**Calculated maximum atomic spin moment and gap between filled and empty levels for point defects in crystals that contain hafnium**

The following table covers 6 point defects in crystals that contain hafnium. It shows their calculated maximum atomic spin moment and gap between filled and empty levels, obtained with r2SCAN+rVV10 in VASP.

| crystal | crystal structure | defect | max. spin moment of an atom (μB) | gap between filled and empty levels (eV) |
|---|---|---|---|---|
| HfS2 | CdI2 type | Ba-doped, cell of 27 atoms | 0.227 | 0.2 |
| HfSnO4 | I4_1md | 12.5% N | 0.580 | 1.3 |
| Ba2ZrHfO6 | Fm-3m | 25% V | 0.968 | 0.8 |
| HfSe2 | CdI2 type | Mo-doped, cell of 27 atoms | 1.924 | 0.0 |
| HfSnS4 | P-3m1 | Fe-doped, cell of 24 atoms | 2.163 | 0.0 |
| HfPt2SnSe8 | P2/m | Fe-doped, cell of 24 atoms | 2.491 | 0.0 |

On the whole, a larger maximum atomic spin moment goes with a smaller gap between filled and empty levels in this table. A few crystals may not follow this. HfSnO4 with 12.5% N and Ba-doped HfS2 go against this tendency. HfSnO4 with 12.5% N has the larger maximum atomic spin moment of the two (0.580 μB and 0.227 μB), but its gap between filled and empty levels of 1.3 eV is larger than that of Ba-doped HfS2, which is 0.2 eV. The largest maximum atomic spin moment in this set belongs to Fe-doped HfPt2SnSe8, and the smallest maximum atomic spin moment belongs to Ba-doped HfS2. Their values are 2.491 μB and 0.227 μB.